Computed maximum zone-centre phonon frequency without LO shift, minimum optical phonon frequency and band gap of crystals that contain aluminium

We run r2SCAN calculations in VASP 6.6.1 on 13 crystals that contain aluminium and collect their maximum zone-centre phonon frequency without LO shift, minimum optical phonon frequency and band gap in the table below. Unlike the other columns, the mean atomic mass follows from the formula rather than from the calculations.

| crystal | max. phonon at Γ, no LO shift (cm⁻¹) | min. optical phonon at Γ (cm⁻¹) | mean atomic mass (u) | band gap (eV) |
|---|---|---|---|---|
| AlGa2Cu3O6 (C2/m) | 744.19 | 89.8 | 38 | 1.63 |
| Ga3AlN4 (Cmmm) | 698.17 | 168.5 | 37 | 1.47 |
| YAl3 (P6_3/mmc) | 341.87 | 131.3 | 42 | 0.00 |
| TiAlCo2 (P4/mmm) | 402.57 | 200.9 | 48 | 0.00 |
| MgSc2Al (Heusler) | 288.05 | 217.6 | 35 | 0.00 |
| ScAl2GaN4 (P-42m) | 717.93 | 230.2 | 28 | 3.47 |
| Al2GaN3 (P4/nmm) | 830.32 | 152.7 | 28 | 2.99 |
| AlPt2 (I4/mmm) | 353.35 | 67.3 | 139 | 0.00 |
| Al4CoNi3 (P4/mmm) | 396.05 | 161.7 | 43 | 0.00 |
| TaAl6W (P4/mmm) | 378.80 | 108.7 | 66 | 0.00 |
| AlInSbAs (R3m) | 350.19 | 49.5 | 85 | 0.41 |
| Al2CO (P-6m2) | 783.25 | 325.1 | 20 | 2.45 |
| Al3Pd5 (Cmmm) | 358.61 | 49.1 | 77 | 0.00 |

Al2CO has the highest minimum optical phonon frequency in the table, 325.1 cm⁻¹, and Al3Pd5 has the lowest, 49.1 cm⁻¹. If we compare any two crystals, the one with the higher minimum optical phonon frequency most often has the lower mean atomic mass. Not every pair follows it. TiAlCo2 has a minimum optical phonon frequency of 200.9 cm⁻¹ and AlGa2Cu3O6 one of 89.8 cm⁻¹, but the mean atomic mass of TiAlCo2 is 48 u, which is higher than the 38 u of AlGa2Cu3O6. The same thing happens with Ga3AlN4 and Al2GaN3. Going from Al2GaN3 to Ga3AlN4, the minimum optical phonon frequency rises from 152.7 cm⁻¹ to 168.5 cm⁻¹, and still the mean atomic mass of Ga3AlN4, at 37 u, is higher than the 28 u of Al2GaN3.